### Worked example: density and formation energy of crystals that contain tungsten

We start from a table of 16 crystals that contain tungsten. The columns give the density and formation energy, which were obtained from r2SCAN calculations run in GPAW 26.7.0.

```
crystal	structure	density (g/cm³)	formation energy (eV/atom)
WSi2	P6/mmm	9.6	0.43
WSiSn	Cm	11.1	0.23
WMoC2	R-3m	12.1	0.17
WN	zinc blende	13.2	0.15
Ta6WGe7	C2/m	12.0	0.05
TaVW2	Pmmm	15.7	-0.05
WSiGe	Cmcm	11.0	-0.07
CoIrRuW	Pmmm	16.6	-0.09
HfWMoC2	R3m	12.6	-0.25
TiWSiC	R3m	8.6	-0.36
Ti3WSi4	Pmm2	6.2	-0.36
HfTiWSi6	P2	7.4	-0.41
Ti2AlW2C3	P3m1	9.2	-0.51
Ba2WMoO6	Fm-3m	8.0	-2.64
HfWO5	I4mm	5.5	-2.74
SrWO4	I4_1/a	6.3	-2.90
```

As a rule, density and formation energy move together in this table. A higher density tends to come with a higher formation energy, though not in every case. An exception appears with CoIrRuW and WSi2. Although CoIrRuW has the higher density (16.6 g/cm³ against 9.6 g/cm³), its formation energy of -0.09 eV/atom is lower than the 0.43 eV/atom of WSi2.

Calculations like these do not show whether all of these crystals can be made, and some of them exist only on paper.